Listed below are the band gap and effective electron mass of 6 crystals that contain aluminium. All values were obtained from PBEsol calculations in FLEUR. Prior to these calculations, the crystal structures were relaxed with PBE.

| crystal | band gap (eV) | electron mass (mₑ) |
|---|---|---|
| Al4SbP3 (Amm2) | 0.3 | 0.297 |
| AlIn3O6 (Cm) | 0.9 | 0.168 |
| Al4C3 (R-3m) | 1.3 | 0.342 |
| AlInO3 (P6_3/mmc) | 2.0 | 0.254 |
| AlB3N4 (P3m1) | 3.4 | 0.700 |
| AlN (wurtzite) | 4.0 | 0.291 |

Of the crystals in the table, AlN has the largest band gap (4.0 eV) and Al4SbP3 the smallest band gap (0.3 eV). The effective electron mass and the band gap show no systematic relation here. The band gaps obtained with PBEsol tend to fall below the measured ones.